Young's modulus, formation energy and elastic constant C33 of crystals that contain phosphorus

The Young's modulus, formation energy and elastic constant C33 listed here for 9 crystals that contain phosphorus are calculated values (PET-MAD-S 1.6+D3(BJ), UPET 0.3.1).

| crystal | Young's modulus (GPa) | formation energy (eV/atom) | C33 (GPa) |
|---|---|---|---|
| In5Sb3P2 (R3m) | 60.1 | -0.214 | 97.9 |
| In2SbP (R3m) | 62.1 | -0.227 | 102.2 |
| In3SbAsP (P3m1) | 62.7 | -0.273 | 103.4 |
| In3As2P (P3m1) | 66.9 | -0.360 | 109.4 |
| Al2Ga3InP6 (R3) | 114.7 | -0.539 | 175.3 |
| Zn2PBr (P3m1) | 46.1 | -0.545 | 52.2 |
| AlGa4P5 (I-4) | 123.7 | -0.558 | 126.4 |
| AlGa2P3 (I-4m2) | 123.1 | -0.585 | 126.3 |
| Li2AgPSe4 (I-42m) | 35.8 | -0.655 | 42.8 |

Sorting by Young's modulus roughly sorts by elastic constant C33 as well, with higher elastic constants C33 mostly among crystals of higher Young's modulus. Not every pair fits. Although the Young's modulus of AlGa4P5 is higher than that of Al2Ga3InP6 (123.7 GPa, 114.7 GPa), its elastic constant C33, 126.4 GPa, is lower than the 175.3 GPa of Al2Ga3InP6. The highest Young's modulus belongs to AlGa4P5, at 123.7 GPa, and the lowest Young's modulus to Li2AgPSe4, at 35.8 GPa. Crystals that contain gallium (3 in the table) average 120.5 GPa in Young's modulus, while the others average 55.6 GPa.